What follows is a table of 12 crystals of space group P-4m2 with their mean nearest-neighbour distance and band gap. None of the values is measured. All were calculated at the r2SCAN level using GPAW.

\begin{tabular}{lrr}
\hline
crystal & mean nearest-neighbour distance (Å) & band gap (eV) \\
\hline
HfSiO4 & 1.867 & 3.15 \\
TiSi3C4 & 1.912 & 1.37 \\
ScAlN2 & 1.971 & 2.58 \\
AlBP2 & 2.123 & 0.96 \\
Zn2SeS & 2.368 & 2.19 \\
RbScCdN2 & 2.394 & 0.64 \\
In4SbP2N & 2.476 & 0.00 \\
CdHgS2 & 2.551 & 0.65 \\
Cd2SeS & 2.577 & 1.21 \\
Hg2SeS & 2.611 & 0.00 \\
Ga2In4Sb3As3 & 2.630 & 0.00 \\
Ta5NbSb2 & 2.713 & 0.00 \\
\hline
\end{tabular}

The mean nearest-neighbour distance spans from 1.867 Å for HfSiO4 up to 2.713 Å for Ta5NbSb2. The mean nearest-neighbour distance and the band gap tend to run against each other. Where the mean nearest-neighbour distance is larger, the band gap is mostly smaller. One exception is Cd2SeS compared with RbScCdN2. Although the mean nearest-neighbour distance of Cd2SeS is larger, at 2.577 Å against 2.394 Å, its band gap of 1.21 eV is larger than the 0.64 eV of RbScCdN2. With one element exchanged for its heavier group partner each time, the mean nearest-neighbour distance goes up throughout: Zn2SeS 2.368 Å, Cd2SeS 2.577 Å, Hg2SeS 2.611 Å. Zn2SeS and RbScCdN2 have nearly the same mean nearest-neighbour distance, 2.368 Å and 2.394 Å, yet their band gaps differ clearly: 2.19 eV against 0.64 eV.